We report the elastic constant C12, Young's modulus and minimum direct gap of 6 crystals of three elements. The values were obtained from PBE calculations in Quantum ESPRESSO.

```
crystal          structure  C12 (GPa)  Young's modulus (GPa)  minimum direct gap (eV)
CsCaCl3   cubic perovskite      10.60                  34.02                    5.565
GaAlN2              P4/mmm      15.86                 414.67                    2.040
LiYF4                 R-3m      47.62                  56.20                    6.873
AlInO3                 R3m     141.51                 224.17                    2.299
Sc4InN5               I4/m     101.57                 317.36                    1.543
Al5As3P2               R3m      44.80                 107.13                    2.005
```

Across the table, the minimum direct gap spans from 1.543 eV for Sc4InN5 up to 6.873 eV for LiYF4. Crystals with a larger minimum direct gap tend to have a lower Young's modulus.

The tendency does not hold for GaAlN2 and Sc4InN5. Although GaAlN2 has a larger minimum direct gap, 2.040 eV compared with 1.543 eV, its Young's modulus of 414.67 GPa is higher than the 317.36 GPa of Sc4InN5. The mean minimum direct gap is 2.115 eV among the 3 crystals that contain aluminium and 4.660 eV among the others. The minimum direct gap is almost equal for GaAlN2 (2.040 eV) and Al5As3P2 (2.005 eV), whereas the Young's modulus is 414.67 GPa and 107.13 GPa, respectively.